The table lists 16 crystals of two elements. For each, it gives the volume per atom, Fermi velocity and density of states near the Fermi level. All values were calculated with PBE+D2 in Quantum ESPRESSO.

| crystal | structure | volume per atom (Å³) | mean Fermi velocity (×10⁵ m/s) | DOS within 0.2 eV of the Fermi level (states/eV per atom) |
|---|---|---|---|---|
| FeSe | NiAs type | 15.28 | 2.74 | 1.092 |
| AlFe | CsCl type | 11.52 | 3.23 | 1.064 |
| CoPd | WC type | 12.86 | 3.34 | 1.014 |
| FeTe | NiAs type | 18.28 | 2.75 | 0.983 |
| ScAg | CsCl type | 20.30 | 4.35 | 0.859 |
| NbMo | R-3m | 17.23 | 5.96 | 0.850 |
| MoN | rock salt | 10.09 | 6.04 | 0.840 |
| NiS | rock salt | 12.89 | 6.88 | 0.676 |
| NbMo | Cmmm | 16.80 | 7.48 | 0.641 |
| NbSe2 | CdI2 type | 21.95 | 4.72 | 0.587 |
| NbMo | CsCl type | 16.82 | 8.38 | 0.586 |
| CoTe2 | CdI2 type | 22.75 | 5.39 | 0.534 |
| AlNi | CsCl type | 11.75 | 7.33 | 0.416 |
| MoP | WC type | 14.37 | 6.10 | 0.399 |
| ZrN | rock salt | 12.09 | 10.09 | 0.337 |
| ScAl3 | Cu3Au type | 17.22 | 7.25 | 0.323 |

In this set, the volume per atom does not follow the Fermi velocity in any clear way. Among these crystals, CoTe2 has the largest volume per atom. MoN has the smallest one. Compare NbMo (R-3m) with MoN. The Fermi velocity is almost equal, 5.96 ×10⁵ m/s against 6.04 ×10⁵ m/s. The volume per atom is not: 17.23 Å³ against 10.09 Å³.